Density of states near the Fermi level and mean nearest-neighbour distance in crystals with the zinc-blende structure

For this comparison I took 11 crystals with the zinc-blende structure and calculated their density of states near the Fermi level and mean nearest-neighbour distance with r2SCAN, using GPAW. The mean atomic mass in the table follows from the formula alone, not from any calculation.

| crystal | DOS within 0.2 eV of the Fermi level (states/eV per atom) | mean nearest-neighbour distance (Å) | mean atomic mass (u) |
|---|---|---|---|
| CuF | 1.361 | 2.0791 | 41 |
| PdO | 1.586 | 2.0989 | 61 |
| ZrS | 1.058 | 2.4793 | 62 |
| NiAs | 0.774 | 2.2700 | 67 |
| NiSb | 0.793 | 2.4456 | 90 |
| WC | 0.502 | 2.0241 | 98 |
| PtS | 0.859 | 2.3272 | 114 |
| PdSb | 0.703 | 2.5791 | 114 |
| TaAs | 1.142 | 2.4958 | 128 |
| GaBi | 0.054 | 2.7465 | 139 |
| PtSb | 0.663 | 2.5739 | 158 |

If I sort the table by mean nearest-neighbour distance, GaBi comes out on top at 2.7465 Å and WC at the bottom at 2.0241 Å. Crystals with a larger mean nearest-neighbour distance mostly turn out to have a higher mean atomic mass as well. The tendency does not hold for ZrS compared with WC. Although the mean nearest-neighbour distance of ZrS is larger (2.4793 Å against 2.0241 Å), its mean atomic mass, 62 u, is lower than the 98 u of WC. Down the group, the mean nearest-neighbour distance changes without a consistent direction: NiSb 2.4456 Å, PdSb 2.5791 Å, PtSb 2.5739 Å. The mean nearest-neighbour distance barely separates ZrS (2.4793 Å) from TaAs (2.4958 Å). The mean atomic mass does, at 62 u against 128 u.